Crystals that contain strontium: elastic constant C11, Young's modulus, elastic constant C13 and transverse speed of sound

I calculated the elastic constant C11, Young's modulus, elastic constant C13 and transverse speed of sound of 9 crystals that contain strontium with MACE-MPA-0 in MACE, and the table below lists the results.

```
crystal,C11 (GPa),Young's modulus (GPa),C13 (GPa),transverse speed of sound (km/s)
SrMgTe2 (P4/mmm),70.0,58.2,16,2.25
SrCd2P2 (P-3m1),104.8,75.0,34,2.40
Sr3Ru2Br2O5 (I4/mmm),119.6,64.6,40,2.10
SrTiO2 (R3m),138.4,79.7,39,2.68
SrHfSi3O9 (P-6c2),163.0,134.0,72,3.53
Sr2HfTaO6 (P4/mmm),261.1,202.7,85,3.21
Ba2SrHf3O9 (P4/mmm),311.4,242.7,85,3.51
SrZrAl2O6 (P4/mmm),319.3,303.9,97,4.85
BaSr2Ti3O9 (P-3m1),321.6,265.5,97,4.49
```

The elastic constant C11 and the Young's modulus tend to rise together in this table, although a few rows break the pattern. Compare Sr3Ru2Br2O5 and SrCd2P2. The elastic constant C11 of Sr3Ru2Br2O5 is higher (119.6 GPa against 104.8 GPa), and still its Young's modulus is lower (64.6 GPa against 75.0 GPa). The Young's modulus runs from 58.2 GPa for SrMgTe2 up to 303.9 GPa for SrZrAl2O6.